The table lists the minimum direct gap, ionisation energy and mean nearest-neighbour distance of 9 films with (11-20) faces that contain selenium, all calculated with PBE in Quantum ESPRESSO 7.5.

| crystal | crystal structure | film | minimum direct gap (eV) | ionisation energy (eV) | mean nearest-neighbour distance (Å) |
|---|---|---|---|---|---|
| Sc2Te2Se(11-20) | P-6m2 | 4.4 Å | 0.4 | 4.999 | 2.697 |
| KIn2AgSe2(11-20) | P-3m1 | 8.1 Å | 0.6 | 3.915 | 2.787 |
| GeSn4Te4Se(11-20) | R3m | 4.4 Å | 0.9 | 4.627 | 2.869 |
| Zn2Hg2SeS3(11-20) | P3m1 | 10.2 Å | 1.2 | 5.697 | 2.402 |
| Cd4Te3Se(11-20) | R3m | 9.2 Å | 1.3 | 5.399 | 2.753 |
| SnPb2Se2S(11-20) | P3m1 | 4.3 Å | 1.6 | 4.678 | 2.745 |
| Zn4CdSe5(11-20) | R3m | 8.2 Å | 1.7 | 5.723 | 2.453 |
| Zn5Se2S3(11-20) | R3m | 5.9 Å | 2.4 | 6.036 | 2.335 |
| Zn3Se2S(11-20) | P3m1 | 4.0 Å | 2.5 | 5.931 | 2.337 |

The largest minimum direct gap belongs to Zn3Se2S(11-20), at 2.5 eV, and the smallest minimum direct gap to Sc2Te2Se(11-20), at 0.4 eV. Crystals with a higher ionisation energy tend to have a larger minimum direct gap as well, though not in every case.

The trend fails for Sc2Te2Se(11-20) and GeSn4Te4Se(11-20). Sc2Te2Se(11-20) leads in ionisation energy, 4.999 eV to 4.627 eV, and yet its minimum direct gap of 0.4 eV is smaller than the 0.9 eV of GeSn4Te4Se(11-20). Zn2Hg2SeS3(11-20) and SnPb2Se2S(11-20) break the trend too: Zn2Hg2SeS3(11-20) has the higher ionisation energy, 5.697 eV against 4.678 eV, yet its minimum direct gap is smaller, 1.2 eV against 1.6 eV. Averaged over the 4 crystals that contain zinc, the minimum direct gap is 1.9 eV, against 1.0 eV for the rest.